Mean nearest-neighbour distance, density of states near the Fermi level and density across crystals of space group P-6m2 that contain silicon

Calculations with r2SCAN+rVV10 in VASP 6.6.1 supplied the mean nearest-neighbour distance, density of states near the Fermi level and density shown for the 8 crystals of space group P-6m2 that contain silicon in this table. No calculation lies behind the mean atomic mass, which is determined by the composition given in the formula.

```
crystal    mean nearest-neighbour distance (Å)  DOS within 0.2 eV of the Fermi level (states/eV per atom)  mean atomic mass (u)  density (g/cm³)
Ru3Si2                                    2.42                                                        0.9                 71.88            8.210
SiPb2C                                    2.41                                                        0.5                113.62            6.823
SiSn2C                                    2.32                                                        0.4                 69.38            4.584
BeAu2SiC2                                 2.07                                                        0.3                 75.84            9.394
BeAg2SiC2                                 2.05                                                        0.2                 46.14            6.021
SiGe2C                                    2.11                                                        0.2                 46.34            3.746
HfSiC2                                    2.01                                                        0.2                 57.65            7.366
TiSiC2                                    1.91                                                        0.1                 24.99            3.619
```

As a rule, though with exceptions, a crystal whose density of states near the Fermi level is higher also has a larger mean nearest-neighbour distance. Among the crystals that break the pattern are BeAu2SiC2 and SiGe2C, where a higher density of states near the Fermi level for BeAu2SiC2 (0.3 states/eV per atom against 0.2 states/eV per atom) goes with a smaller mean nearest-neighbour distance (2.07 Å against 2.11 Å). The mean nearest-neighbour distance ranges from 1.91 Å for TiSiC2 to 2.42 Å for Ru3Si2. Going down the group, the mean nearest-neighbour distance rises without interruption, as the series SiGe2C 2.11 Å, SiSn2C 2.32 Å, SiPb2C 2.41 Å shows.